**Crystals of three elements: mean nearest-neighbour distance and elastic constant C33**

The following table contains calculated mean nearest-neighbour distance and elastic constant C33 for 13 crystals of three elements. The calculations used PBEsol as implemented in the unnamed plane-wave code.

| crystal | mean nearest-neighbour distance (Å) | C33 (GPa) |
|---|---|---|
| Rb3As5O9 (P31m) | 1.94 | 26.3 |
| Cu2PbS2 (I4/mmm) | 2.52 | 123.0 |
| AlGa4P5 (I-4m2) | 2.36 | 132.7 |
| KTiS2 (P-3m1) | 2.62 | 139.2 |
| Cu2ClF (P4/mmm) | 2.23 | 189.8 |
| HfTaCu2 (P-6m2) | 2.77 | 232.1 |
| NbMoSi (P3m1) | 2.53 | 258.9 |
| Al2CuRh (P3m1) | 2.50 | 266.4 |
| TaVAl6 (P4/mmm) | 2.68 | 281.7 |
| NbCo6Mo (P4/mmm) | 2.51 | 351.5 |
| ScAuO2 (R-3m) | 2.05 | 385.1 |
| TaAlN2 (P3m1) | 1.94 | 419.8 |
| NiRhRu2 (P3m1) | 2.56 | 531.5 |

The values show no systematic dependence of the mean nearest-neighbour distance on the elastic constant C33.